This table holds the Young's modulus, density of states near the Fermi level, elastic constant C12 and longitudinal speed of sound that I calculated for 12 crystals of the Cu3Au type. The calculations were done with PBEsol in GPAW.

| crystal | Young's modulus (GPa) | DOS within 0.2 eV of the Fermi level (states/eV per atom) | C12 (GPa) | longitudinal speed of sound (km/s) |
|---|---|---|---|---|
| Mg3Bi | 42.0 | 0.4 | 36.7 | 3.6 |
| CaTl3 | 43.0 | 0.5 | 32.9 | 2.5 |
| ZrIn3 | 59.9 | 0.6 | 73.0 | 3.7 |
| AlCu3 | 143.0 | 0.3 | 140.5 | 5.5 |
| Pd3Pb | 146.7 | 0.3 | 134.1 | 4.2 |
| AuPt3 | 171.8 | 1.0 | 225.6 | 4.0 |
| ScAl3 | 173.7 | 0.3 | 45.4 | 7.8 |
| Ru3Sb | 201.1 | 1.7 | 218.7 | 5.4 |
| GaPt3 | 249.4 | 0.6 | 205.4 | 4.5 |
| LiPt3 | 252.3 | 0.6 | 169.6 | 4.4 |
| GaIr3 | 264.5 | 1.1 | 274.3 | 4.8 |
| PtMo3 | 345.1 | 0.8 | 234.3 | 5.9 |

The highest elastic constant C12 in the table belongs to GaIr3 (274.3 GPa), the lowest to CaTl3 (32.9 GPa). In most cases I see a higher Young's modulus go along with a higher elastic constant C12. AlCu3 and ScAl3 are an exception. AlCu3 has the higher elastic constant C12 (140.5 GPa against 45.4 GPa). Yet its Young's modulus is lower, at 143.0 GPa against 173.7 GPa. Averaged over the 4 crystals that contain platinum, the elastic constant C12 is 208.7 GPa, against 119.5 GPa for the remaining ones.